Tabulated are calculated elastic constant C33 and longitudinal speed of sound (PBEsol, VASP) for 20 crystals of three elements.

```
crystal	structure	C33 (GPa)	longitudinal speed of sound (km/s)
MgSO4	I-4	22	3.330
RbZn4As3	P4/mmm	51	3.431
Ga2HgSe4	I-4	55	3.217
MgHfAs2	I-42d	64	3.620
SrAgP	P6_3/mmc	79	4.580
CuAgCl2	P4/mmm	81	3.671
Pb2SeS	R-3m	81	3.499
Ga3Sb2As	I-4m2	87	4.263
Li2CuAs	P6_3/mmc	88	5.088
BeSO4	I-4	92	5.572
MgCdO2	P-4m2	135	5.472
AlInS3	P6_3/mmc	162	5.757
ZnCdO2	P4/mmm	234	5.576
Ti3Al2W3	R32	277	5.244
ZrSiO4	I-4m2	323	8.021
ZnMoN2	P6_3/mmc	478	7.257
SnSiO4	P-42_1m	549	8.255
Nb6C5N	P-31m	594	7.984
Zr2Hf3N5	I4/mmm	609	6.649
HfNbN2	P4/mmm	675	6.813
```

Among these crystals, SnSiO4 shows the highest longitudinal speed of sound and Ga2HgSe4 the lowest, with 8.255 km/s and 3.217 km/s. Crystals with a higher longitudinal speed of sound mostly have a higher elastic constant C33 as well.

Counter to this, the elastic constant C33 of ZrSiO4 (323 GPa) is lower than that of Zr2Hf3N5 (609 GPa), although ZrSiO4 has the higher longitudinal speed of sound (8.021 km/s against 6.649 km/s). For ZrSiO4 and Nb6C5N, the longitudinal speeds of sound are close (8.021 km/s, 7.984 km/s), the elastic constants C33 distinctly apart (323 GPa, 594 GPa). Crystals that contain nitrogen (4 in total) average 7.176 km/s in longitudinal speed of sound, the others 4.912 km/s.